## Crystals of space group P4/nmm that contain germanium: formation energy, density of states near the Fermi level and lattice parameter a

The following table gives formation energy, density of states near the Fermi level and lattice parameter a for 6 crystals of space group P4/nmm that contain germanium, as calculated by SIESTA at the PBE level.

| crystal | formation energy (eV/atom) | DOS within 0.2 eV of the Fermi level (states/eV per atom) | a (Å) |
|---|---|---|---|
| MoSiGe | -0.29 | 0.15 | 3.28 |
| WSiGe | -0.11 | 0.20 | 3.29 |
| TiNiGe | -0.61 | 0.49 | 3.70 |
| NiWGe | 0.08 | 0.40 | 3.52 |
| HfNiGe | -0.67 | 0.45 | 3.85 |
| NiPdGe | -0.42 | 0.18 | 3.64 |

Lattice parameter a: maximum 3.85 Å for HfNiGe, minimum 3.28 Å for MoSiGe. Crystals with a larger lattice parameter a tend to have a lower formation energy. NiWGe and MoSiGe do not follow this tendency. The lattice parameter a of NiWGe is larger (3.52 Å vs. 3.28 Å), yet its formation energy is higher than that of MoSiGe (0.08 eV/atom vs. -0.29 eV/atom).